## Band gaps of crystals of space group Cm

This section reports the band gaps of 11 crystals of space group Cm. The values were computed at the r2SCAN level using VASP 6.6.1. The crystal structures had been relaxed with PBEsol before these calculations. The mean atomic mass requires no calculation of the crystal. It is fixed by the composition.

| crystal | mean atomic mass (u) | band gap (eV) |
|---|---|---|
| PtTeS | 118.25 | 0.000 |
| Ta3Nb3CN5 | 75.30 | 0.000 |
| Si8Sn3C | 49.40 | 0.479 |
| Ge5Te4S | 90.56 | 0.472 |
| HfMoAs4 | 95.69 | 0.000 |
| Cs2NaLiH4O4 | 30.31 | 3.276 |
| Sc4Al3N7 | 25.63 | 1.109 |
| SiGe | 50.36 | 0.703 |
| Ge7Sn5 | 91.83 | 0.000 |
| MgZn2CdSe4 | 72.92 | 1.874 |
| MgZn2CdSe2S2 | 61.19 | 2.240 |

With band gaps of 0.479 eV and 0.472 eV, Si8Sn3C and Ge5Te4S are close in band gap. In mean atomic mass they are far apart, at 49.40 u and 90.56 u. Where the band gap is larger, the mean atomic mass is mostly lower. The tendency does not hold for MgZn2CdSe4 and Si8Sn3C: MgZn2CdSe4 has the larger band gap, 1.874 eV against 0.479 eV, but a higher mean atomic mass, 72.92 u against 49.40 u.